Table of mean nearest-neighbour distance and surface energy for films with (11-20) faces that contain nitrogen

The table below gives the mean nearest-neighbour distance and surface energy of 9 films with (11-20) faces that contain nitrogen, all calculated with PBE in VASP 6.6.1.

| crystal | crystal structure | film | mean nearest-neighbour distance (Å) | surface energy (J/m²) |
|---|---|---|---|---|
| AlInSbN(11-20) | R3m | 7.9 Å | 2.13 | 0.260 |
| Ca2NCl(11-20) | P-3m1 | 3.6 Å | 2.33 | 0.555 |
| MgRuN2(11-20) | R3m | 4.9 Å | 1.90 | 0.711 |
| Ca2N(11-20) | R-3m | 7.2 Å | 2.24 | 0.766 |
| InBPN(11-20) | R3m | 5.1 Å | 1.75 | 0.891 |
| Al2Ga2PN3(11-20) | P3m1 | 5.0 Å | 1.93 | 1.053 |
| MgIn2N2(11-20) | R-3m | 10.0 Å | 2.17 | 1.053 |
| SrMg2N2(11-20) | P-3m1 | 5.5 Å | 2.20 | 1.395 |
| AlWCN(11-20) | P3m1 | 9.4 Å | 1.93 | 1.671 |

Sorting the crystals by mean nearest-neighbour distance leaves the surface energy without any clear pattern.